**Maximum gap near the Fermi level and substitution energy of germanium-doped crystals**

The maximum gap near the Fermi level and substitution energy shown here were obtained from LDA calculations in GPAW for 8 germanium-doped crystals.

\begin{tabular}{lrrrr}
\hline
crystal & crystal structure & defect & max. gap near the Fermi level (eV) & substitution energy (eV) \\
\hline
Mg2SiSnN4 & I-4 & Ge-doped, cell of 32 atoms & 2.2 & 2.4 \\
Ag2SiTeO6 & R3 & Ge-doped, cell of 40 atoms & 0.5 & 2.9 \\
CsAlO2 & Fd-3m & Ge-doped, cell of 32 atoms & 3.7 & 6.0 \\
V3Bi3N8 & Pm & Ge-doped, cell of 28 atoms & 0.4 & -1.3 \\
AlBN2 & – & Ge-doped, sheet, cell of 32 atoms & 2.1 & 3.4 \\
AlInAsP & R3m & Ge-doped, cell of 28 atoms & 1.1 & 1.7 \\
Mg2NbAlO6 & R3 & Ge-doped, cell of 40 atoms & 3.5 & 4.9 \\
Al4GaP5 & I-4 & Ge-doped, cell of 30 atoms & 1.1 & 2.5 \\
\hline
\end{tabular}

At the top end, the substitution energy of Ge-doped CsAlO2 was 6.0 eV. At the bottom end was Ge-doped V3Bi3N8, with a substitution energy of −1.3 eV. Crystals with a larger maximum gap near the Fermi level tended to have a higher substitution energy as well. An exception to this was Ge-doped Mg2SiSnN4: its maximum gap near the Fermi level (2.2 eV) was larger than that of Ge-doped Ag2SiTeO6 (0.5 eV), but its substitution energy (2.4 eV) was lower than that of Ge-doped Ag2SiTeO6 (2.9 eV). For the 3 crystals that contain oxygen, the mean substitution energy came to 4.6 eV, compared with 1.7 eV for all the others. The defects were neutral, and their energies were taken for atoms exchanged with the pure elements.